Listed: 10 crystals that contain hafnium, with their minimum direct gaps from PBE calculations in Quantum ESPRESSO. Before these calculations, the structures had been relaxed with PBEsol. No calculation is needed for the mean atomic mass, which follows from the formula.

```
crystal,minimum direct gap (eV),mean atomic mass (u)
ZrHfO4 (P4/mmm),3.4,55.62
KLaHf2O6 (P4/mmm),3.6,63.10
SrHfAl2O6 (P4/mmm),2.8,41.61
BaHf2PbO6 (Pmm2),3.9,79.75
Zr2HfTiO8 (P-4m2),2.4,44.73
ZrHf3O8 (Amm2),4.6,62.89
KHf2BiO6 (Amm2),4.0,70.11
Hf3Ge3N8 (P-6),1.7,61.82
HfTi3O8 (C2/m),2.0,37.51
HfTiO4 (P2_1),2.8,48.39
```

ZrHf3O8 has the largest minimum direct gap in the table, 4.6 eV, and Hf3Ge3N8 the smallest, 1.7 eV. Minimum direct gap and mean atomic mass mostly rise together: a larger minimum direct gap usually means a higher mean atomic mass. This does not hold for SrHfAl2O6 and Hf3Ge3N8. The minimum direct gap of SrHfAl2O6, 2.8 eV, exceeds the 1.7 eV of Hf3Ge3N8, but the mean atomic mass of SrHfAl2O6 is lower: 41.61 u against 61.82 u. For the 3 crystals that contain titanium, the minimum direct gap averages 2.4 eV. For the remaining crystals it averages 3.4 eV.